## Calculated formation energies of crystals that contain rhodium

Below are calculated values for 13 crystals that contain rhodium. The table gives the formation energies, computed with PBEsol in Quantum ESPRESSO 7.5. The mean atomic mass comes from the formula, not from the calculations.

| crystal | mean atomic mass (u) | formation energy (eV/atom) |
|---|---|---|
| NiCuRh (Imm2) | 75.05 | 0.09 |
| Co3Rh (R-3m) | 69.93 | 0.08 |
| CoRh (P-6m2) | 80.92 | 0.07 |
| Co11Rh (Pmm2) | 62.60 | 0.02 |
| RhW (Pmma) | 143.38 | -0.19 |
| TiAl8Cu2Rh (P422) | 41.14 | -0.24 |
| RhIrW2 (Pmma) | 165.70 | -0.25 |
| Al8Cu3Rh (C2) | 42.45 | -0.31 |
| Rh2Sn (Pnma) | 108.18 | -0.38 |
| Nb2GaRh (Pmmm) | 89.61 | -0.42 |
| RhB (NiAs type) | 56.86 | -0.43 |
| RhSbSe (P2_13) | 101.21 | -0.59 |
| Rb2LiRhCl6 (P-3m1) | 49.35 | -1.52 |

NiCuRh has the highest formation energy in the table, 0.09 eV/atom. Rb2LiRhCl6 has the lowest, -1.52 eV/atom. Here the mean atomic mass and the formation energy seem unrelated. Neither tracks the other in a clear way. Of the crystals in the table, 3 contain cobalt. They average 0.06 eV/atom in formation energy. The remaining crystals average -0.42 eV/atom.